Each of the 7 crystals of the WC type in the table has its minimum optical phonon frequency, elastic constant C33, Grüneisen parameter and lattice parameter c from a calculation with PET-OMAD-S, run in UPET 0.3.1.

```
crystal	min. optical phonon at Γ (cm⁻¹)	C33 (GPa)	Grüneisen parameter at 300 K	c (Å)
LiIr	189.91	206	1.791	4.357
HfSe	223.02	278	1.597	3.603
VSe	298.97	329	1.818	3.230
CuRu	132.17	356	1.927	4.305
TaP	364.68	405	1.525	3.335
TaN	496.24	703	1.706	2.869
VN	578.15	818	1.546	2.621
```

The minimum optical phonon frequency and the Grüneisen parameter tend to move in opposite directions: a higher minimum optical phonon frequency usually comes with a smaller Grüneisen parameter. Compare VSe with LiIr: a higher minimum optical phonon frequency for VSe (298.97 cm⁻¹ against 189.91 cm⁻¹) comes with a larger Grüneisen parameter (1.818 against 1.791). CuRu has the largest Grüneisen parameter in the table, 1.927, and TaP has the smallest, at 1.525.